**Table of density, formation energy and mean nearest-neighbour distance for crystals of space group P4/mmm**

The density, formation energy and mean nearest-neighbour distance given here for 14 crystals of space group P4/mmm are calculated values, obtained with r2SCAN in the unnamed plane-wave code. No calculation is involved in the mean atomic mass, which is given by the formula of each crystal.

```
crystal    density (g/cm³)  mean atomic mass (u)  formation energy (eV/atom)  mean nearest-neighbour distance (Å)
Ba3ZnP2O             4.210                  79.3                       -1.43                                 2.49
SrSc2TiO6            4.267                  32.1                       -2.77                                 2.12
BaTi2PbS6            4.783                  63.3                       -1.44                                 2.58
SrSc2ZrO6            4.812                  36.5                       -3.15                                 2.13
K2TaNbO6             5.842                  44.8                       -2.85                                 2.16
SrSc2HfO6            5.992                  45.2                       -3.12                                 2.13
Ti2AlAuO6            6.281                  41.6                       -2.02                                 2.02
Ba2NbGaO6            6.668                  53.3                       -2.90                                 2.14
Ba2TiRuO6            6.736                  52.0                       -2.72                                 2.16
Al3Ni2Rh             6.798                  50.2                       -0.83                                 2.50
Pb2SeS               7.763                 131.4                       -0.68                                 3.04
Al3RhIr2            11.798                  94.7                       -1.08                                 2.58
AlInPt6             17.630                 164.0                       -0.58                                 2.75
AlInIr6             18.218                 161.9                       -0.13                                 2.71
```

A larger mean nearest-neighbour distance is in general accompanied by a higher formation energy. The tendency is not followed by Ba2NbGaO6 and Ti2AlAuO6. Although the mean nearest-neighbour distance of Ba2NbGaO6 is larger (2.14 Å against 2.02 Å), its formation energy is lower than that of Ti2AlAuO6 (-2.90 eV/atom against -2.02 eV/atom).